This table covers 9 crystals with the rock-salt structure that contain selenium and gives entropy at 298 K and volume per atom for each. The values come from PBEsol calculations run in Quantum ESPRESSO 7.5.

```
crystal	entropy at 298 K (J/(K·mol of atoms))	volume per atom (Å³)
PbSe	50	28.339
SnSe	47	26.234
BaSe	46	35.256
SrSe	41	29.724
LaSe	40	27.278
YSe	38	23.008
CaSe	35	25.249
ScSe	35	19.602
MgSe	33	20.230
```

Sort the rows by entropy at 298 K, and the volume per atom mostly rises along with it. PbSe and BaSe go against this. PbSe has the higher entropy at 298 K (50 J/(K·mol of atoms) against 46 J/(K·mol of atoms)) but the smaller volume per atom (28.339 Å³ against 35.256 Å³). Compare also SnSe and SrSe. SnSe has the higher entropy at 298 K: 47 J/(K·mol of atoms), while SrSe has 41 J/(K·mol of atoms). Its volume per atom is nevertheless smaller: 26.234 Å³, while SrSe has 29.724 Å³. Down one group of the periodic table: MgSe 20.230 Å³, CaSe 25.249 Å³, SrSe 29.724 Å³, BaSe 35.256 Å³. The volume per atom rises at each step.